## Crystals of space group P3m1 that contain nitrogen: minimum direct gaps

For 11 crystals of space group P3m1 that contain nitrogen we computed the minimum direct gaps with mBJ in VASP, and the results are collected in the table. We did not relax the structures with the same method. They had been relaxed with r2SCAN before these calculations. The mean atomic mass is included for reference and is simply worked out from the formula of each crystal.

```
crystal   mean atomic mass (u)  minimum direct gap (eV)
AlB2N3                    15.1                      5.7
AlBN2                     16.5                      5.5
AlGaBN3                   24.9                      4.2
ScAlBN3                   20.8                      3.9
AlGa4BN6                  33.4                      3.4
YAlBN3                    28.1                      3.1
YScInN3                   48.5                      2.8
YScAlN3                   33.8                      2.4
Al2InBN4                  29.5                      1.9
Ga2InBN4                  40.1                      1.8
Sc2InBN4                  33.9                      1.7
```

AlB2N3 has the largest minimum direct gap in the table, at 5.7 eV, and Sc2InBN4 has the smallest minimum direct gap, at 1.7 eV. Crystals with a higher mean atomic mass tend to have a smaller minimum direct gap, though this is not a strict rule.

An example that breaks the trend is YScInN3, which has a higher mean atomic mass than Al2InBN4 (48.5 u and 29.5 u) but a minimum direct gap that is larger (2.8 eV and 1.9 eV). If we split the table into the 4 crystals that contain indium and the rest, the mean minimum direct gap comes out at 2.0 eV and 4.0 eV respectively. A similar mean atomic mass does not mean a similar minimum direct gap. AlGa4BN6 and Sc2InBN4 have 33.4 u and 33.9 u for the mean atomic mass, but 3.4 eV and 1.7 eV for the minimum direct gap.

Calculations of this kind do not tell us whether all of these crystals can actually be made. Some of them exist only on paper.